Calculated formation energy, Young's modulus, density and elastic constant C12 of crystals that contain copper

The table lists the formation energy, Young's modulus, density and elastic constant C12 of 15 crystals that contain copper, calculated with PET-OMat-S in UPET 0.3.1.

```
crystal     structure  formation energy (eV/atom)  Young's modulus (GPa)  density (g/cm³)  C12 (GPa)
La2CoCuSb4      P-4m2                     −0.6585                     69             7.44         41
MnCuTe2        P4/mmm                     −0.0339                     53             7.02         49
MnGa2Cu        P4/mmm                     −0.0900                    122             7.91         53
CuAuSn2          P3m1                     −0.1272                     64             9.57         61
CuAuSb         P4/nmm                      0.0449                     55            11.07         61
Cu2SiSnP4         I-4                     −0.0816                     62             4.18         76
Cr2Cu2AsP        P4mm                     −0.0492                    144             7.09         79
CoCuAg2         P-6m2                      0.2882                     99             9.54        108
AlCu2Ag         F-43m                     −0.0627                     70             7.77        115
AlCuIr           P3m1                     −0.2364                    170            11.29        116
CoCu2Ru          P3m1                      0.1592                    198             9.69        127
AlCoCu           I4mm                     −0.2088                    176             6.93        128
NiCu7           Fm-3m                     −0.0011                    149             8.99        133
AlNiCuW          P4mm                     −0.1337                    217            10.64        140
Cu7Ag2Pt3       P-4m2                     −0.0720                    132            12.51        146
```

Of all entries, Cu7Ag2Pt3 has the highest elastic constant C12 (146 GPa) and La2CoCuSb4 the lowest elastic constant C12 (41 GPa). Crystals with a higher Young's modulus tend to have a higher elastic constant C12. The tendency does not hold for CoCu2Ru and Cu7Ag2Pt3. Although CoCu2Ru has a higher Young's modulus, 198 GPa against 132 GPa, its elastic constant C12 of 127 GPa is lower than the 146 GPa of Cu7Ag2Pt3. La2CoCuSb4 and AlCu2Ag have nearly the same Young's modulus (69 GPa and 70 GPa) but clearly different elastic constants C12 (41 GPa and 115 GPa). For the 4 crystals that contain aluminium, the mean elastic constant C12 is 125 GPa, against 85 GPa for the rest.